## Films that contain phosphorus: minimum direct gap and electron affinity

The table lists minimum direct gap and electron affinity for 8 films that contain phosphorus, calculated with r2SCAN in VASP 6.6.1. All crystals were first relaxed with PBEsol, and the calculations were then performed on the relaxed structures.

| crystal | crystal structure | film | minimum direct gap (eV) | electron affinity (eV) |
|---|---|---|---|---|
| B2PN(11-20) | P3m1 | 5.8 Å | 1.3 | 4.3 |
| AlGa4P5(100) | I-4m2 | 3.9 Å | 2.3 | 3.7 |
| Al2SbP(11-20) | R3m | 4.1 Å | 2.2 | 3.7 |
| AlGa3As2P2(11-20) | R3m | 3.9 Å | 2.3 | 3.7 |
| CaLiP(10-10) | P-62m | 6.0 Å | 1.0 | 2.1 |
| In2SbP(11-20) | P3m1 | 6.6 Å | 1.3 | 4.3 |
| AlP(110) | zinc blende | 17.4 Å | 1.8 | 4.5 |
| Al3In2P5(11-20) | R3m | 8.0 Å | 1.9 | 4.1 |

No clear connection between minimum direct gap and electron affinity can be seen among these crystals. In electron affinity, the table spans from CaLiP(10-10), at 2.1 eV, up to AlP(110), at 4.5 eV.